Here we compare 12 films with (11-20) faces. For each, the table gives the mean nearest-neighbour distance, density of states near the Fermi level and work function. These were calculated with PBE, using GPAW.

```json
[
  {"crystal": "TiCu(11-20)", "crystal structure": "WC type", "film": "4.1 Å", "mean nearest-neighbour distance (Å)": 2.60, "DOS within 0.2 eV of the Fermi level (states/eV per atom)": 1.35, "work function (eV)": 3.60},
  {"crystal": "Si2Ge3C3(11-20)", "crystal structure": "P3m1", "film": "4.9 Å", "mean nearest-neighbour distance (Å)": 1.90, "DOS within 0.2 eV of the Fermi level (states/eV per atom)": 0.26, "work function (eV)": 4.51},
  {"crystal": "MoP(11-20)", "crystal structure": "WC type", "film": "14.6 Å", "mean nearest-neighbour distance (Å)": 2.44, "DOS within 0.2 eV of the Fermi level (states/eV per atom)": 0.72, "work function (eV)": 4.57},
  {"crystal": "AuPd(11-20)", "crystal structure": "–", "film": "7 Å, Pd at the surface", "mean nearest-neighbour distance (Å)": 2.78, "DOS within 0.2 eV of the Fermi level (states/eV per atom)": 0.78, "work function (eV)": 4.91},
  {"crystal": "SrAlGe(11-20)", "crystal structure": "P-6m2", "film": "10.8 Å", "mean nearest-neighbour distance (Å)": 2.80, "DOS within 0.2 eV of the Fermi level (states/eV per atom)": 0.43, "work function (eV)": 3.73},
  {"crystal": "AuGe2SbTe5(11-20)", "crystal structure": "P3m1", "film": "8.5 Å", "mean nearest-neighbour distance (Å)": 2.76, "DOS within 0.2 eV of the Fermi level (states/eV per atom)": 0.42, "work function (eV)": 4.61},
  {"crystal": "TiNiSi4(11-20)", "crystal structure": "R-3m", "film": "7.3 Å", "mean nearest-neighbour distance (Å)": 2.35, "DOS within 0.2 eV of the Fermi level (states/eV per atom)": 0.49, "work function (eV)": 4.54},
  {"crystal": "Ge3C(11-20)", "crystal structure": "P6_3mc", "film": "5.5 Å", "mean nearest-neighbour distance (Å)": 2.11, "DOS within 0.2 eV of the Fermi level (states/eV per atom)": 0.43, "work function (eV)": 4.60},
  {"crystal": "Al3NiPt(11-20)", "crystal structure": "P3m1", "film": "4.1 Å", "mean nearest-neighbour distance (Å)": 2.49, "DOS within 0.2 eV of the Fermi level (states/eV per atom)": 0.52, "work function (eV)": 4.71},
  {"crystal": "TiWC(11-20)", "crystal structure": "P3m1", "film": "4.5 Å", "mean nearest-neighbour distance (Å)": 2.05, "DOS within 0.2 eV of the Fermi level (states/eV per atom)": 0.78, "work function (eV)": 3.64},
  {"crystal": "Ba2ScAsC(11-20)", "crystal structure": "P-6m2", "film": "8.3 Å", "mean nearest-neighbour distance (Å)": 2.75, "DOS within 0.2 eV of the Fermi level (states/eV per atom)": 0.77, "work function (eV)": 2.65},
  {"crystal": "InSb2P3(11-20)", "crystal structure": "P-6m2", "film": "9.3 Å", "mean nearest-neighbour distance (Å)": 2.50, "DOS within 0.2 eV of the Fermi level (states/eV per atom)": 0.20, "work function (eV)": 4.55}
]
```

TiCu(11-20) has the highest density of states near the Fermi level here, 1.35 states/eV per atom. InSb2P3(11-20) has the lowest, 0.20 states/eV per atom. In this table, knowing the density of states near the Fermi level of a crystal tells us little about its work function.

Consider the 3 crystals that contain titanium. Their density of states near the Fermi level averages 0.87 states/eV per atom. For all other crystals, the average is 0.50 states/eV per atom. AuPd(11-20) and Ba2ScAsC(11-20) have nearly the same density of states near the Fermi level: 0.78 states/eV per atom and 0.77 states/eV per atom. Their work function differs clearly: 4.91 eV against 2.65 eV.